We used VASP 6.6.1 with PBE to calculate the electron affinity, ionisation energy and minimum direct gap of 13 films with (100) faces, and the table summarizes what came out. The crystal structures had been relaxed beforehand with PBEsol.

| crystal | crystal structure | film | electron affinity (eV) | ionisation energy (eV) | minimum direct gap (eV) |
|---|---|---|---|---|---|
| Al2O3(100) | C2/m | 17.2 Å | 2.499 | 6.81 | 4.534 |
| ZrTiO4(100) | Pmn2_1 | 3.9 Å | 3.350 | 7.56 | 4.217 |
| HfO2(100) | Pca2_1 | 7.8 Å | 3.018 | 7.17 | 4.152 |
| AlH3(100) | Pnnm | 8.1 Å | 2.901 | 5.51 | 3.030 |
| HfTiO4(100) | C2/m | 5.0 Å | 3.232 | 5.93 | 2.902 |
| GaInO3(100) | C2/m | 12.7 Å | 4.787 | 6.67 | 1.927 |
| MgZn4S5(100) | I-4 | 12.8 Å | 4.307 | 6.02 | 1.717 |
| LiBeAs(100) | P4/nmm | 14.9 Å | 2.908 | 4.12 | 1.530 |
| MgGeN2(100) | Pna2_1 | 11.0 Å | 3.430 | 4.81 | 1.451 |
| Si5C(100) | Imm2 | 3.5 Å | 4.321 | 5.19 | 1.382 |
| GaIn2As3(100) | I-4m2 | 4.2 Å | 3.872 | 5.02 | 1.146 |
| In2Te5(100) | I4/m | 12.0 Å | 4.346 | 5.36 | 1.085 |
| Al5As2P3(100) | Imm2 | 5.9 Å | 5.136 | 5.44 | 0.531 |

The electron affinity is largest for Al5As2P3(100) (5.136 eV) and smallest for Al2O3(100) (2.499 eV). There is a general tendency for the minimum direct gap to be smaller where the electron affinity is larger.

GaInO3(100) and GaIn2As3(100) go against this tendency: with an electron affinity of 4.787 eV, GaInO3(100) exceeds GaIn2As3(100) (3.872 eV) in this respect, yet its minimum direct gap, 1.927 eV, is larger than that of GaIn2As3(100), 1.146 eV. For the 3 crystals that contain indium, the mean electron affinity comes to 4.335 eV, and for the rest it comes to 3.510 eV.